Here is a table of 11 crystals of space group Cmmm with their Debye temperature, maximum zone-centre phonon frequency without LO shift, bulk modulus and Poisson's ratio, all calculated with MACE-MPA-0 in MACE 0.3.16.

```json
[
  {"crystal": "InCo2Ni", "elastic Debye temperature (K)": 340.86, "max. phonon at Γ, no LO shift (cm⁻¹)": 263, "bulk modulus (GPa)": 161, "Poisson's ratio": 0.3520},
  {"crystal": "TaCo2Mo", "elastic Debye temperature (K)": 356.15, "max. phonon at Γ, no LO shift (cm⁻¹)": 206, "bulk modulus (GPa)": 232, "Poisson's ratio": 0.3493},
  {"crystal": "Mn2AlGa2", "elastic Debye temperature (K)": 333.39, "max. phonon at Γ, no LO shift (cm⁻¹)": 289, "bulk modulus (GPa)": 101, "Poisson's ratio": 0.3335},
  {"crystal": "CoNiCu2", "elastic Debye temperature (K)": 408.69, "max. phonon at Γ, no LO shift (cm⁻¹)": 262, "bulk modulus (GPa)": 158, "Poisson's ratio": 0.3125},
  {"crystal": "MnNi2Pt", "elastic Debye temperature (K)": 380.25, "max. phonon at Γ, no LO shift (cm⁻¹)": 265, "bulk modulus (GPa)": 197, "Poisson's ratio": 0.3121},
  {"crystal": "Fe2NiPt", "elastic Debye temperature (K)": 380.78, "max. phonon at Γ, no LO shift (cm⁻¹)": 256, "bulk modulus (GPa)": 195, "Poisson's ratio": 0.3109},
  {"crystal": "MnNi5", "elastic Debye temperature (K)": 483.19, "max. phonon at Γ, no LO shift (cm⁻¹)": 251, "bulk modulus (GPa)": 184, "Poisson's ratio": 0.2871},
  {"crystal": "Ba2Cu3O5", "elastic Debye temperature (K)": 373.87, "max. phonon at Γ, no LO shift (cm⁻¹)": 515, "bulk modulus (GPa)": 90, "Poisson's ratio": 0.2813},
  {"crystal": "HfGeO4", "elastic Debye temperature (K)": 542.04, "max. phonon at Γ, no LO shift (cm⁻¹)": 763, "bulk modulus (GPa)": 195, "Poisson's ratio": 0.2728},
  {"crystal": "Mg3ZnO4", "elastic Debye temperature (K)": 730.20, "max. phonon at Γ, no LO shift (cm⁻¹)": 534, "bulk modulus (GPa)": 154, "Poisson's ratio": 0.2418},
  {"crystal": "YAl3N4", "elastic Debye temperature (K)": 830.66, "max. phonon at Γ, no LO shift (cm⁻¹)": 753, "bulk modulus (GPa)": 219, "Poisson's ratio": 0.2407}
]
```

If you compare maximum zone-centre phonon frequencies without LO shift and Poisson's ratios, the crystals with the higher maximum zone-centre phonon frequencies without LO shift mostly have the lower Poisson's ratios. Mn2AlGa2 and MnNi5 are a case where the trend breaks. Although Mn2AlGa2 has the higher maximum zone-centre phonon frequency without LO shift, at 289 cm⁻¹ versus 251 cm⁻¹, its Poisson's ratio is higher, at 0.3335 versus 0.2871. If you take only the 3 crystals that contain oxygen, their mean maximum zone-centre phonon frequency without LO shift is 604 cm⁻¹. For the others it is 318 cm⁻¹.